# The minimum optical phonon frequency, maximum zone-centre phonon frequency without LO shift and Young's modulus of crystals that contain titanium

Using PET-OMat-S in UPET, we calculated the minimum optical phonon frequency, maximum zone-centre phonon frequency without LO shift and Young's modulus of 10 crystals that contain titanium, and the results are collected in the table below. The figure for mean atomic mass is no product of the calculations: the formula fixes it.

```
crystal      structure  min. optical phonon at Γ (cm⁻¹)  max. phonon at Γ, no LO shift (cm⁻¹)  Young's modulus (GPa)  mean atomic mass (u)
Ti6AlGaC2       P4/mmm                              149                                   702                  228.8                  40.8
HfTiN2          P4/mmm                              196                                   533                  358.0                  63.6
HfTiC             Cmmm                              107                                   630                  279.2                  79.5
Ti3Co2Si3         Cmcm                               88                                   473                  221.9                  43.2
La2ScTiO6           Pm                               81                                   601                  109.9                  46.7
TiTaCN            Pmm2                              145                                   595                  340.1                  63.7
TiNbRuN3          P3m1                              109                                   582                  228.5                  47.3
Ti4NiPt3Ge4        R3m                               53                                   302                  159.3                  93.8
Ti2W2CN          I-4m2                               79                                   771                  211.7                  81.6
TiIn2CoN4        P-6m2                               48                                   548                   88.5                  49.1
```

HfTiN2 has the highest Young's modulus in the table, 358.0 GPa, and TiIn2CoN4 the lowest Young's modulus, 88.5 GPa. On the whole, crystals with a higher Young's modulus also have a higher minimum optical phonon frequency, though the rule is not strict. The trend is not without exceptions. The Young's modulus of HfTiC is higher than that of Ti6AlGaC2, 279.2 GPa compared with 228.8 GPa, but the minimum optical phonon frequency of HfTiC is lower: 107 cm⁻¹ against 149 cm⁻¹.